Calculated values of net spin moment per atom, Fermi velocity and degree of spin polarisation near the Fermi level are reported here for 9 crystals that contain nickel. They were obtained with FLEUR at the LDA level. Prior to these calculations, the geometries were optimised with PBEsol. We note that the mean atomic mass follows from the composition and was not computed.

```
crystal  structure  mean atomic mass (u)  net moment per atom (μB)  mean Fermi velocity (×10⁵ m/s)  degree of spin polarisation (%)
AlCoNi        I4mm                 48.20                      0.17                            2.02                            43.01
FeNiB2        Amm2                 34.04                      0.17                            2.53                             5.10
NiAu          R-3m                127.83                      0.18                            2.81                            59.86
NiCu         P-3m1                 61.12                      0.18                            2.57                            56.34
TiCo2Ni     P4/mmm                 56.11                      0.26                            2.18                            12.94
CoNiCu        P3m1                 60.39                      0.67                            2.95                            65.55
CoNiPt2       Pmmm                126.95                      0.72                            3.00                            33.85
FeNiPd2       P2/m                 81.84                      1.07                            2.88                            69.17
FeCoNi        I4mm                 57.82                      1.51                            2.48                            54.19
```

Crystals with a higher Fermi velocity generally also have a higher mean atomic mass, although the trend is not without exceptions. FeNiB2 and TiCo2Ni depart from this trend: FeNiB2 has the higher Fermi velocity (2.53 ×10⁵ m/s against 2.18 ×10⁵ m/s), yet its mean atomic mass is lower (34.04 u against 56.11 u). The Fermi velocity ranges from 2.02 ×10⁵ m/s for AlCoNi to 3.00 ×10⁵ m/s for CoNiPt2.